The workflow computed electron affinity, ionisation energy and band gap for 6 films that contain nitrogen. It used LDA as the method and GPAW with local orbitals as the program. The results are collected in the following table. PBEsol was used for an earlier relaxation of the crystal structures.

| crystal | film | electron affinity (eV) | ionisation energy (eV) | band gap (eV) |
|---|---|---|---|---|
| Si15Sb2N18(0001) | 7 Å, Sb at the surface | 3.77 | 5.228 | 1.45 |
| Sc2AlIn3N6(010) | 10 Å, N at the surface | 3.91 | 4.326 | 0.42 |
| Ga5Sb3AsN(100) | 8 Å, N at the surface | 4.06 | 4.837 | 0.77 |
| Si3N4(0001) | 7 Å, N at the surface | 4.07 | 5.854 | 1.78 |
| Si15As2N18(0001) | 7 Å, As at the surface | 4.18 | 5.337 | 1.15 |
| Si15P2N18(0001) | 7 Å, P at the surface | 4.50 | 5.829 | 1.33 |

The ionisation energy ranges from 4.326 eV for Sc2AlIn3N6(010) to 5.854 eV for Si3N4(0001). In this table, a higher ionisation energy tends to go with a larger band gap. The tendency has exceptions. Si15As2N18(0001) and Si15Sb2N18(0001) are an example of an exception. Although the ionisation energy of Si15As2N18(0001) is higher, at 5.337 eV against 5.228 eV, its band gap is smaller, at 1.15 eV against 1.45 eV.